Here, 15 point defects in crystals that contain silicon are listed with their maximum gap near the Fermi level and maximum atomic spin moment. Each value was computed with HSE06@PBE in GPAW. The crystal structures had been relaxed with PBEsol before these calculations.

| crystal | crystal structure | defect | max. gap near the Fermi level (eV) | max. spin moment of an atom (μB) |
|---|---|---|---|---|
| HfSiO4 | F-43m | Si vacancy, cell of 23 atoms | 2.53 | 0.701 |
| YNbSi2O8 | I-4 | P-doped, cell of 24 atoms | 1.45 | 0.567 |
| Si2N2O | Cmc2_1 | As-doped, cell of 30 atoms | 2.99 | 0.304 |
| ZrSiO4 | I4_1/a | 12.5% N | 2.89 | 0.271 |
| SiSeS | P1 | 12.5% P | 1.60 | 0.260 |
| Si4SnC5 | P3m1 | C interstitial, cell of 31 atoms | 1.19 | 0.232 |
| Si3Ge3N8 | P-6 | 12.5% C | 1.76 | 0.231 |
| NbSi2BiO8 | I-4m2 | P-doped, cell of 36 atoms | 0.87 | 0.229 |
| Si3H | – | H vacancy, sheet, cell of 31 atoms | 1.00 | 0.221 |
| Y2Si2O7 | C2/m | Bi-doped, cell of 33 atoms | 3.14 | 0.214 |
| Mg2SiGeO6 | Cm | F interstitial, cell of 31 atoms | 3.81 | 0.191 |
| SiGeN2O | Cc | H-doped, cell of 30 atoms | 2.31 | 0.188 |
| In2Si2O7 | C2/m | Bi-doped, cell of 33 atoms | 1.45 | 0.170 |
| GeSiC2 | P3m1 | H interstitial, cell of 37 atoms | 2.12 | 0.143 |
| MgZnSi2N4 | P2_1 | N vacancy (site 4 of 4), cell of 31 atoms | 1.96 | 0.142 |

Of all crystals in the table, the Si vacancy in HfSiO4 has the largest maximum atomic spin moment, at 0.701 μB. The N vacancy in MgZnSi2N4 has the smallest maximum atomic spin moment, at 0.142 μB. There is no obvious pattern linking the maximum atomic spin moment to the maximum gap near the Fermi level in these data. The F interstitial in Mg2SiGeO6 and H-doped SiGeN2O have nearly the same maximum atomic spin moment, 0.191 μB and 0.188 μB. Their maximum gap near the Fermi level, however, is clearly different: 3.81 eV against 2.31 eV.